**Fermi velocity and bulk modulus of crystals of two elements, calculated**

Calculated values of Fermi velocity and bulk modulus follow for 12 crystals of two elements. Method: PBEsol. Program: SIESTA.

```
crystal    structure  mean Fermi velocity (×10⁵ m/s)  bulk modulus (GPa)
BiO2        fluorite                           2.687               152.9
TiSi       NiAs type                           2.860                71.0
YSb        NiAs type                           5.263                65.3
NbC      zinc blende                           5.337               219.9
TaCr            Cmmm                           5.346               231.8
TaC      zinc blende                           6.950               243.4
AuPt         WC type                           7.180               218.1
YTl3      Cu3Au type                           7.302                57.1
TiOs       CsCl type                           7.466               267.3
SnN        rock salt                           8.197               136.8
LiAu3     Cu3Au type                           8.666               129.6
TeSe          P4/mmm                          14.644                68.3
```

The Fermi velocity ranges from 2.687 ×10⁵ m/s for BiO2 to 14.644 ×10⁵ m/s for TeSe. In this table the Fermi velocity and the bulk modulus show no clear relation. AuPt (7.180 ×10⁵ m/s) and YTl3 (7.302 ×10⁵ m/s) are close in Fermi velocity. Their bulk modulus values, 218.1 GPa and 57.1 GPa, are well apart.